Values of band gap, electron affinity and mean nearest-neighbour distance across films that contain sulfur

The table below holds the band gap, electron affinity and mean nearest-neighbour distance of 7 films that contain sulfur, obtained from PBEsol calculations performed in VASP.

\begin{tabular}{lrrrrr}
\hline
crystal & crystal structure & film & band gap (eV) & electron affinity (eV) & mean nearest-neighbour distance (Å) \\
\hline
ZnCdHgS3(11-20) & P3m1 & 8.0 Å & 1.45 & 4.4 & 2.381 \\
Sc2BiSBrO3(101) & – & 7 Å, S at the surface & 2.90 & 3.6 & 2.120 \\
Zn5Se2S3(11-20) & R3m & 5.8 Å & 2.45 & 3.5 & 2.303 \\
MgS(001) & rock salt & 5.2 Å & 3.26 & 2.5 & 2.516 \\
Pb3SeS2(001) & Immm & 12.7 Å & 0.90 & 3.6 & 2.787 \\
Cd3Se2S(010) & Imm2 & 19.1 Å & 1.02 & 4.7 & 2.552 \\
SnS(110) & rock salt & 12.2 Å & 0.54 & 3.8 & 2.650 \\
\hline
\end{tabular}

Crystals with a larger mean nearest-neighbour distance tend to have a smaller band gap. The trend does not hold for MgS(001) and Zn5Se2S3(11-20). Although the mean nearest-neighbour distance of MgS(001) is larger (2.516 Å versus 2.303 Å), its band gap, 3.26 eV, is larger than that of Zn5Se2S3(11-20), 2.45 eV. With 2.787 Å, Pb3SeS2(001) shows the largest mean nearest-neighbour distance. Sc2BiSBrO3(101) shows the smallest, with 2.120 Å.